## A table of point defects in crystals that contain copper with their change in volume per atom, density of states near the Fermi level, distance to the site's neighbours and substitution energy

Calculations with PBE in CP2K give the change in volume per atom, density of states near the Fermi level, distance to the site's neighbours and substitution energy for the 6 point defects in crystals that contain copper in the table below.

```
crystal   crystal structure                                                                defect  change in volume (%)  DOS within 0.4 eV of the Fermi level (states/eV per atom)  mean distance to neighbours (Å)  substitution energy (eV)
Al2Cu                 P-3m1                                            Sn-doped, cell of 27 atoms                   3.2                                                       0.27                           2.9160                     1.002
CoCuSi4                R-3m  As-doped, +4.5% biaxial strain in the (0001) plane, cell of 24 atoms                   0.6                                                       0.33                           2.6796                     0.367
Al4CuIr                I422                                            Ga-doped, cell of 24 atoms                   1.5                                                       0.39                           2.6679                     2.256
TiAl4Cu                Cmmm                                            Fe-doped, cell of 24 atoms                  -1.3                                                       0.50                           2.5886                    -0.595
Cu3SbSe4              I-42m                                            Ge-doped, cell of 32 atoms                  -1.9                                                       0.46                           2.4899                    -0.621
Ti2CuS4              spinel                                            Ga-doped, cell of 28 atoms                   1.1                                                       0.58                           2.3079                     0.068
```

As a rule of thumb, a higher substitution energy goes with a larger change in volume per atom in this table, with some exceptions. As-doped CoCuSi4 and Ga-doped Ti2CuS4 go against the tendency. Although the substitution energy of As-doped CoCuSi4 is higher (0.367 eV versus 0.068 eV), its change in volume per atom is smaller than that of Ga-doped Ti2CuS4 (0.6 % versus 1.1 %). The change in volume per atom is largest for Sn-doped Al2Cu, at 3.2 %, and smallest for Ge-doped Cu3SbSe4, at -1.9 %. The defects are neutral, and their energies refer to atoms exchanged with the pure elements.